Calculated with PBEsol in the unnamed code, the c-axis phonon-limited resistivity at 300 K, volume per atom and Drude plasma energy of 10 crystals that contain copper are collected in the table below.

```json
[
  {"crystal": "Al3Cu2", "structure": "P-3m1", "c-axis phonon-limited resistivity at 300 K (μΩ cm)": 9, "volume per atom (Å³)": 14.5, "Drude plasma energy (eV)": 6.1},
  {"crystal": "CuRh", "structure": "P3m1", "c-axis phonon-limited resistivity at 300 K (μΩ cm)": 13, "volume per atom (Å³)": 12.6, "Drude plasma energy (eV)": 5.8},
  {"crystal": "Cu3Ag", "structure": "I4/mmm", "c-axis phonon-limited resistivity at 300 K (μΩ cm)": 2, "volume per atom (Å³)": 12.7, "Drude plasma energy (eV)": 8.8},
  {"crystal": "InCu2Sb", "structure": "P-6m2", "c-axis phonon-limited resistivity at 300 K (μΩ cm)": 10, "volume per atom (Å³)": 18.3, "Drude plasma energy (eV)": 7.0},
  {"crystal": "AlCu3", "structure": "P4/mmm", "c-axis phonon-limited resistivity at 300 K (μΩ cm)": 4, "volume per atom (Å³)": 12.0, "Drude plasma energy (eV)": 8.8},
  {"crystal": "NiCu3", "structure": "P-6m2", "c-axis phonon-limited resistivity at 300 K (μΩ cm)": 4, "volume per atom (Å³)": 11.0, "Drude plasma energy (eV)": 6.4},
  {"crystal": "SrCu2Ge2", "structure": "I4/mmm", "c-axis phonon-limited resistivity at 300 K (μΩ cm)": 8, "volume per atom (Å³)": 18.0, "Drude plasma energy (eV)": 5.9},
  {"crystal": "Al4CuIr", "structure": "I422", "c-axis phonon-limited resistivity at 300 K (μΩ cm)": 25, "volume per atom (Å³)": 15.0, "Drude plasma energy (eV)": 5.7},
  {"crystal": "CuAg3", "structure": "I4/mmm", "c-axis phonon-limited resistivity at 300 K (μΩ cm)": 2, "volume per atom (Å³)": 15.4, "Drude plasma energy (eV)": 8.9},
  {"crystal": "CuRh2", "structure": "I4/mmm", "c-axis phonon-limited resistivity at 300 K (μΩ cm)": 13, "volume per atom (Å³)": 12.9, "Drude plasma energy (eV)": 6.3}
]
```

Crystals with a higher c-axis phonon-limited resistivity at 300 K mostly have a lower Drude plasma energy. With a c-axis phonon-limited resistivity at 300 K of 10 μΩ cm, InCu2Sb exceeds SrCu2Ge2 (8 μΩ cm) in this respect, yet the Drude plasma energy of InCu2Sb, 7.0 eV, is higher than that of SrCu2Ge2, 5.9 eV.